Calculated formation energy and mean nearest-neighbour distance for crystals of space group Cm

We calculated formation energy and mean nearest-neighbour distance for 13 crystals of space group Cm with PET-OMat-S in UPET 0.3.1, and the results are collected in the table below.

```
crystal      formation energy (eV/atom)  mean nearest-neighbour distance (Å)
GeSn3Pb4                          0.185                                2.845
Si3Ge8Sn2Pb                       0.108                                2.499
Hf3Si4Ge7                         0.020                                2.519
Si2Ge3                            0.017                                2.414
Ti2NbAl8                         -0.350                                2.723
Ga3AsP2                          -0.384                                2.398
ZnPb4Te3S2                       -0.400                                2.856
AlGa2InP4                        -0.401                                2.405
Al6SbAs4P                        -0.430                                2.461
Al5In3P8                         -0.468                                2.412
Y3Ga2InN6                        -0.792                                2.213
YSc2Ga3N6                        -0.923                                2.079
ZrTiN2                           -1.749                                2.156
```

GeSn3Pb4 comes out on top for formation energy with 0.185 eV/atom, while ZrTiN2 sits at the bottom with -1.749 eV/atom. Sorting by mean nearest-neighbour distance mostly sorts by formation energy as well: crystals with a larger mean nearest-neighbour distance generally show a higher formation energy. ZnPb4Te3S2 goes against this: its mean nearest-neighbour distance is larger than that of Si3Ge8Sn2Pb (2.856 Å against 2.499 Å), yet its formation energy is lower (-0.400 eV/atom against 0.108 eV/atom). If we split the table, the 3 crystals that contain nitrogen come to -1.155 eV/atom on average for formation energy, and the remaining ones to -0.210 eV/atom.